## Density, formation energy and volume per atom of crystals of three elements: calculated values

Calculations with N12 in VASP gave the density, formation energy and volume per atom shown below for 13 crystals of three elements. No calculation is needed for the mean atomic mass, which follows from the formula.

| crystal | structure | mean atomic mass (u) | density (g/cm³) | formation energy (eV/atom) | volume per atom (Å³) |
|---|---|---|---|---|---|
| BaPdO3 | P6_3/mmc | 58.35 | 6.64 | -1.3861 | 14.595 |
| InAuO2 | P6_3/mmc | 85.95 | 9.76 | -0.9596 | 14.623 |
| BaZn3O4 | Cmmm | 49.68 | 5.35 | -1.5066 | 15.432 |
| LuAuO2 | P6_3/mmc | 100.98 | 10.80 | -2.1683 | 15.530 |
| AlAgS2 | I-42d | 49.74 | 4.01 | -0.6591 | 20.595 |
| Al3As2P | Imm2 | 43.63 | 3.39 | -0.3871 | 21.378 |
| BaPdS3 | P6_3/mmc | 67.99 | 5.06 | -0.8116 | 22.325 |
| BeCu3Te4 | P-43m | 88.76 | 6.18 | -0.0327 | 23.844 |
| Ga4SbAs3 | Cm | 78.18 | 5.41 | -0.2499 | 23.998 |
| BaPdSe3 | P6_3/mmc | 96.13 | 6.36 | -0.8187 | 25.085 |
| Cd2SeS | I-42d | 83.96 | 5.25 | -0.5416 | 26.549 |
| BaPdTe | I4_1md | 123.78 | 7.19 | -1.1034 | 28.599 |
| MgGeBi2 | I-42d | 128.72 | 6.19 | 0.1996 | 34.519 |

The density is highest for LuAuO2, at 10.80 g/cm³, and lowest for Al3As2P, at 3.39 g/cm³. Sorting by density shows a tendency: a higher density is usually paired with a higher mean atomic mass. The tendency does not hold for InAuO2 and MgGeBi2. Although InAuO2 has the higher density, 9.76 g/cm³ against 6.19 g/cm³, its mean atomic mass of 85.95 u is lower than the 128.72 u of MgGeBi2. The heavier atoms of MgGeBi2 would raise its density. Its volume per atom of 34.519 Å³, against 14.623 Å³ for InAuO2, lowers it by more. Density being mean atomic mass divided by volume per atom, MgGeBi2 ends up the less dense crystal. Series with one element exchanged down a group: BaPdO3 6.64 g/cm³, BaPdS3 5.06 g/cm³, BaPdSe3 6.36 g/cm³. The density follows no single direction.